## Calculated density of states near the Fermi level and density of crystals that contain phosphorus

The table covers 7 crystals that contain phosphorus. Their density of states near the Fermi level and density were obtained from calculations with WC in Quantum ESPRESSO.

```
crystal          DOS within 0.2 eV of the Fermi level (states/eV per atom)  density (g/cm³)
SnP (I4mm)                                                            0.25              5.7
SnP (rock salt)                                                       0.31              5.9
WP (WC type)                                                          0.38             12.4
MoP (WC type)                                                         0.39              7.4
GaAlP2 (P4/mmm)                                                       0.49              4.0
GaP (rock salt)                                                       0.53              5.0
WP (wurtzite)                                                         0.66             11.2
```

WP (WC type) has the highest density in the table (12.4 g/cm³), and GaAlP2 has the lowest density (4.0 g/cm³). Sorting by density of states near the Fermi level leaves the density without a recognizable pattern.